Table of band gaps for crystals of three elements

This report covers 9 crystals of three elements. Their band gaps were obtained from PBE0 calculations carried out with VASP. We did not relax the structures with the same method. They had been relaxed with PBEsol before these calculations. The mean atomic mass is included for reference and is simply worked out from the formula of each crystal.

```
crystal,structure,mean atomic mass (u),band gap (eV)
In2SbAs,P-4m2,106.58,0.815
HfSeS,Cm,96.51,1.471
Si3Pb3N8,P-6,58.42,1.925
Sc2AlN3,P-3m1,26.49,2.143
Al5AsP4,Cm,33.37,2.688
VInO4,P-42_1m,38.29,2.950
LiGaS2,I-42d,35.20,5.003
LaAlO3,cubic perovskite,42.78,5.644
ScAlO3,R3c,23.99,7.500
```

- Most crystals with a higher mean atomic mass show a smaller band gap, but this holds as a tendency rather than a rule.
- Compare LaAlO3 with Sc2AlN3. Although LaAlO3 has a higher mean atomic mass (42.78 u versus 26.49 u), its band gap is larger (5.644 eV versus 2.143 eV).
- The band gap spans the range from 0.815 eV for In2SbAs to 7.500 eV for ScAlO3.